For 17 crystals that contain silicon, I give the elastic constant C11 and elastic constant C13 below. These are calculated values, obtained with PET-OMat-S as implemented in UPET 0.3.1. I took the mean atomic mass from the formula, not from the calculations.

| crystal | structure | C11 (GPa) | mean atomic mass (u) | C13 (GPa) |
|---|---|---|---|---|
| Si4GeC5 | R3m | 452.92 | 25 | 49 |
| Li2MgSiGe2 | R3m | 73.00 | 35 | 22 |
| Li4InAgSi2 | R-3m | 91.22 | 38 | 16 |
| Ti3FeSi4 | R3 | 209.88 | 39 | 95 |
| Si2Ge | P3m1 | 157.57 | 43 | 30 |
| CoNiRuSi6 | I4mm | 196.33 | 43 | 138 |
| Si5Sn | P31m | 141.93 | 43 | 32 |
| MgSiAs2 | I-42d | 91.97 | 51 | 46 |
| Fe2SiGe | P-6m2 | 297.61 | 53 | 74 |
| Ni3PdSi2 | P-3m1 | 310.76 | 56 | 123 |
| CoNiPtSi3 | R3m | 185.57 | 66 | 138 |
| NbRu3Si2 | P4/mmm | 385.98 | 75 | 191 |
| Mn2GaAg4Si | R-3m | 138.55 | 80 | 61 |
| Ti2Pt2SiGe | R3m | 254.31 | 98 | 104 |
| PtRuSiGe | P4mm | 169.18 | 99 | 146 |
| ZrHf4Ta5Si6 | P3 | 286.21 | 117 | 78 |
| SiGePb2 | R3m | 80.48 | 129 | 22 |

- The elastic constant C13 is highest for NbRu3Si2 and lowest for Li4InAgSi2, at 191 GPa and 16 GPa respectively.
- As a rule, the elastic constant C11 is higher where the elastic constant C13 is higher, with some exceptions.
- I note an exception in PtRuSiGe and Si4GeC5. The elastic constant C13 is 146 GPa for PtRuSiGe and 49 GPa for Si4GeC5, and the elastic constant C11 is 169.18 GPa and 452.92 GPa, so the elastic constant C11 of PtRuSiGe is lower.
- The tendency also fails for CoNiPtSi3 and Fe2SiGe. I get 138 GPa and 74 GPa for the elastic constant C13, so CoNiPtSi3 has the higher elastic constant C13, but I get 185.57 GPa and 297.61 GPa for the elastic constant C11, so its elastic constant C11 is lower.
- The 3 crystals that contain ruthenium have a mean elastic constant C13 of 158 GPa. The others average 64 GPa.